This entry gives the calculated density of states near the Fermi level, degree of spin polarisation near the Fermi level and net spin moment per atom for 9 crystals that contain platinum, obtained with optB88-vdW in SIESTA 5.4.2. The geometries rest on a prior relaxation with PBE, a different method from the one used for the values. The mean atomic mass does not come from the calculations. It follows from the formula.

<table>
<tr><th>crystal</th><th>mean atomic mass (u)</th><th>DOS within 0.2 eV of the Fermi level (states/eV per atom)</th><th>degree of spin polarisation (%)</th><th>net moment per atom (μB)</th></tr>
<tr><td>Ni5Pt (P2/m)</td><td>81</td><td>1.68</td><td>75</td><td>0.6</td></tr>
<tr><td>Co2Ni2PdPt3 (Pmm2)</td><td>116</td><td>1.46</td><td>67</td><td>0.8</td></tr>
<tr><td>CoPt (R-3m)</td><td>127</td><td>1.12</td><td>67</td><td>1.1</td></tr>
<tr><td>NiPt (R-3m)</td><td>127</td><td>1.52</td><td>67</td><td>0.5</td></tr>
<tr><td>Fe3Pt (P2/m)</td><td>91</td><td>0.73</td><td>57</td><td>2.1</td></tr>
<tr><td>Ni3Pt (P2/m)</td><td>93</td><td>1.41</td><td>56</td><td>0.5</td></tr>
<tr><td>FePt3 (Cu3Au type)</td><td>160</td><td>1.10</td><td>35</td><td>1.1</td></tr>
<tr><td>MnCo2Pt (P4mm)</td><td>92</td><td>1.23</td><td>19</td><td>1.7</td></tr>
<tr><td>Fe7Pt (Cmmm)</td><td>73</td><td>0.90</td><td>2</td><td>2.2</td></tr>
</table>

As a rule, the density of states near the Fermi level is higher where the degree of spin polarisation near the Fermi level is higher, with some exceptions. One exception involves Fe3Pt and MnCo2Pt. The degree of spin polarisation near the Fermi level of Fe3Pt (57 %) exceeds that of MnCo2Pt (19 %), while its density of states near the Fermi level (0.73 states/eV per atom) is lower than that of MnCo2Pt (1.23 states/eV per atom). A similar degree of spin polarisation near the Fermi level does not mean a similar density of states near the Fermi level: Fe3Pt has 57 % and 0.73 states/eV per atom, Ni3Pt has 56 % and 1.41 states/eV per atom.